**Films that contain arsenic compared by density of states near the Fermi level, surface energy, mean nearest-neighbour distance and band gap**

We calculated the density of states near the Fermi level, surface energy, mean nearest-neighbour distance and band gap of 9 films that contain arsenic with PBEsol, using VASP 6.6.1, and list them in the table.

```
crystal         crystal structure    film  DOS within 0.2 eV of the Fermi level (states/eV per atom)  surface energy (J/m²)  mean nearest-neighbour distance (Å)  band gap (eV)
MgCuAs(001)                P4/nmm  12.5 Å                                                       0.09                   0.66                                 2.59          0.000
NbSiAs(100)                P4/nmm  10.4 Å                                                       0.41                   2.09                                 2.56          0.000
Sn4As3(10-11)                R-3m  10.6 Å                                                       0.41                   0.59                                 2.75          0.000
CdSnAs2(11-20)               R-3m   8.0 Å                                                       0.45                   0.59                                 2.71          0.000
TaSiAs(100)                P4/nmm   3.5 Å                                                       0.53                   1.77                                 2.47          0.000
SrPd2As2(100)              P4/nmm   4.4 Å                                                       0.73                   0.84                                 2.59          0.000
MoAs2(100)                 I4/mmm   8.4 Å                                                       0.78                   1.10                                 2.62          0.000
Cu2As(100)                 P4/nmm   3.8 Å                                                       0.86                   0.89                                 2.43          0.000
CaFe2AsP(100)                I4mm   3.9 Å                                                       0.99                   1.67                                 2.33          0.000
```

The mean nearest-neighbour distance and the surface energy largely run against each other: a larger mean nearest-neighbour distance usually comes with a lower surface energy. Not every pair fits, however. Compared with Cu2As(100), NbSiAs(100) has the larger mean nearest-neighbour distance, 2.56 Å against 2.43 Å, and still its surface energy of 2.09 J/m² is higher than the 0.89 J/m² of Cu2As(100).